Sheets that contain oxygen: layer spacing and electron affinity

The table below lists the layer spacing and electron affinity of 17 sheets that contain oxygen, all calculated with rVV10 in the unnamed code.

| crystal | form | layer spacing (Å) | electron affinity (eV) |
|---|---|---|---|
| MgH2O2 | 4 layers | 4.68 | 1.20 |
| MnFeH4O4 | 2 layers | 4.60 | 1.86 |
| CaCl2O4 | 2 layers | 6.17 | 2.50 |
| CrH2O2 | 2 layers | 5.66 | 2.62 |
| SnPbO2 | 2 layers | 5.08 | 3.12 |
| SnO | 2 layers | 5.96 | 3.22 |
| TiGeO3 | 2 layers | 6.39 | 3.91 |
| Tl2O | 2 layers | 6.41 | 4.00 |
| ZnWO4 | 3 layers | 6.36 | 4.55 |
| NbBr2O | 2 layers | 6.71 | 5.01 |
| ZnMoO4 | 2 layers | 6.37 | 5.03 |
| CrClO | 3 layers | 7.69 | 5.10 |
| BiBrO | 2 layers | 8.29 | 5.19 |
| HfW2O8 | 2 layers | 5.90 | 5.34 |
| AuHO2 | 2 layers | 3.37 | 5.35 |
| AgNO2 | 2 layers | 3.56 | 5.54 |
| MgMn2O8 | 3 layers | 5.74 | 6.91 |

Layer spacing and electron affinity show no clear connection in this set of crystals. A similar electron affinity doesn't mean a similar layer spacing. HfW2O8 has 5.34 eV and AuHO2 has 5.35 eV, but their layer spacing comes out at 5.90 Å and 3.37 Å.